Using VASP with PBE, the elastic constant C12 and minimum optical phonon frequency were calculated for 16 crystals of space group Pm-3m, and the results are gathered in the table.

| crystal | C12 (GPa) | min. optical phonon at Γ (cm⁻¹) |
|---|---|---|
| NbMo3N4 | 192.9 | -335 |
| Nb4CN3 | 147.7 | -184 |
| ScAl3N4 | 146.3 | 248 |
| ScRu3C | 122.0 | 124 |
| ScIn3N4 | 119.0 | 115 |
| Hf3InN4 | 118.2 | 119 |
| PdCu3N | 108.2 | 131 |
| GaCd3N | 54.5 | -34 |
| Cu4Br3Cl | 49.2 | -68 |
| Sr3PbF8 | 42.7 | 81 |
| Sc3InC | 41.1 | 137 |
| Sc3AlC | 40.8 | 184 |
| Ca3SbN | 25.2 | 104 |
| Sr3SnO | 23.0 | 76 |
| Ca3AsN | 22.0 | 88 |
| Sc3AlSi | 7.5 | 58 |

No obvious connection between the minimum optical phonon frequency and the elastic constant C12 emerges from these values. Among these crystals, ScAl3N4 has the highest minimum optical phonon frequency at 248 cm⁻¹, while NbMo3N4 has the lowest at -335 cm⁻¹. A word on reading the phonon table: a negative entry is how an imaginary frequency is reported, and it tells us the structure is not stable as given.